Calculated values of the effective hole mass and band gap are given below for 8 sheets that contain lead. They were obtained with PBE, using VASP.

```
crystal       hole mass (mₑ)  band gap (eV)
SnPb5O6                 6.55          2.193
Ge5Pb3Se5S3             0.33          0.816
Ge3Pb5Se8               0.30          1.175
PbCl2                   1.93          3.081
PbI2                    1.34          2.516
Ge6Pb2Se5S3             0.30          0.981
Ge6SnPbSe5S3            0.39          1.033
PbBr2                   2.32          2.748
```

A tendency is seen for the effective hole mass to increase with the band gap: crystals with a larger band gap mostly show a larger effective hole mass. Comparison of PbCl2 with SnPb5O6 shows a departure from this pattern. The band gap of PbCl2 is larger (3.081 eV compared with 2.193 eV), whereas its effective hole mass is smaller (1.93 mₑ compared with 6.55 mₑ). Among the crystals listed, PbCl2 has the largest band gap, at 3.081 eV, whereas the smallest band gap, 0.816 eV, belongs to Ge5Pb3Se5S3.